Formation energy, volume per atom and lattice parameter c of crystals of space group P31m from calculation

The formation energy, volume per atom and lattice parameter c in this table belong to 7 crystals of space group P31m and result from calculations with SCAN in VASP. Note the difference in origin: the calculations give the other values, while the formula gives the mean atomic mass.

```
crystal      formation energy (eV/atom)  volume per atom (Å³)  mean atomic mass (u)  c (Å)
AlGa2In3Sb6                      −0.145                 31.80                   103  7.377
AlGa2In3As6                      −0.347                 25.47                    80  6.850
Al6Sb3As2P                       −0.362                 25.52                    59  6.855
AlGa2In3P6                       −0.399                 22.84                    58  6.602
AlGa2In3N6                       −0.447                 13.25                    50  5.481
Al6As3P2N                        −0.704                 19.34                    39  6.218
Mg3SiSn2N6                       −0.660                 12.73                    35  5.394
```

In general, a higher mean atomic mass goes with a higher formation energy in this table. The tendency breaks for Al6As3P2N and Mg3SiSn2N6. With 39 u against 35 u, the mean atomic mass of Al6As3P2N is higher, yet its formation energy (−0.704 eV/atom) is lower than that of Mg3SiSn2N6 (−0.660 eV/atom). Split the table into the 3 crystals that contain nitrogen and the rest. The mean formation energy is −0.604 eV/atom in the first group and −0.313 eV/atom in the second. Of all entries, AlGa2In3Sb6 shows the highest formation energy (−0.145 eV/atom) and Al6As3P2N the lowest (−0.704 eV/atom).